### Results for crystals that contain lithium: effective electron mass, effective hole mass and static permittivity

The effective electron mass, effective hole mass and static permittivity of 15 crystals that contain lithium were computed at the PBEsol level with VASP. The table below collects the results. Some of these crystals exist only on paper, and calculations of this kind did not establish whether all of them can be made.

```
crystal         structure  electron mass (mₑ)  hole mass (mₑ)  static relative permittivity
Li3Sb            P6_3/mmc               0.274             0.4                         12.31
Li3P             P6_3/mmc               0.286             0.7                         11.58
LiGaC        half-Heusler               0.296             0.3                         14.75
NaLi5Sb2             P3m1               0.310             0.4                         12.94
NaLi3Te2            Pn-3m               0.373             0.5                          9.51
LiBr             wurtzite               0.394             1.0                          4.77
SrLi2Ta2O7         I4/mmm               0.411             1.5                         50.85
Li2ScInO4           I-4m2               0.423             0.9                         25.19
NaLiSi4N6              Cm               0.468             2.4                          8.87
LiC                  Immm               0.567             1.8                          6.16
Li4GeO4              Cmcm               0.569             1.9                          7.12
Li3AsO4            Pmn2_1               0.593             2.9                          5.74
Li2HF                C2/m               0.700             1.4                          9.85
Li2CN2             I4/mmm               0.741             1.1                          5.14
K2Li2HfTiN4         I-42m               0.749             1.0                         11.58
```

Of all entries, the effective hole mass of Li3AsO4 was largest (2.9 mₑ), and that of LiGaC was smallest (0.3 mₑ). Crystals with a larger effective hole mass mostly had a larger effective electron mass as well. Against this tendency, the effective electron mass of NaLiSi4N6 (0.468 mₑ) was smaller than that of K2Li2HfTiN4 (0.749 mₑ), even though its effective hole mass was larger (2.4 mₑ against 1.0 mₑ). A further case was recorded for LiC and Li2CN2: although the effective hole mass of LiC (1.8 mₑ) was larger than that of Li2CN2 (1.1 mₑ), the effective electron mass of LiC (0.567 mₑ) was smaller than that of Li2CN2 (0.741 mₑ).